**Crystals that contain hafnium: calculated formation energy and density of states near the Fermi level**

For 9 crystals that contain hafnium, we calculated the formation energy and density of states near the Fermi level with PBE, using VASP, and the results are collected in the table below.

```
crystal             formation energy (eV/atom)  DOS within 0.2 eV of the Fermi level (states/eV per atom)
HfMoN2 (P4/mmm)                        -0.9363                                                       0.64
HfTaNb2N4 (P2/m)                       -1.1707                                                       0.40
Hf2Pt3Rh3B2 (P4mm)                     -0.6867                                                       0.34
MgHfOs2C4 (P4mm)                        0.3595                                                       0.50
HfTiC2 (Pmmn)                          -0.9037                                                       0.15
HfNbO4 (P-4m2)                         -2.9107                                                       0.66
Hf2TiMoSi4 (Pm)                        -0.6128                                                       0.54
Hf2Nb (P-3m1)                           0.1529                                                       0.97
ZrHf3C2N2 (P4mm)                       -1.4267                                                       0.20
```

Across these crystals, knowing the density of states near the Fermi level says little about the formation energy. The highest density of states near the Fermi level in the table belongs to Hf2Nb (0.97 states/eV per atom), and the lowest belongs to HfTiC2 (0.15 states/eV per atom).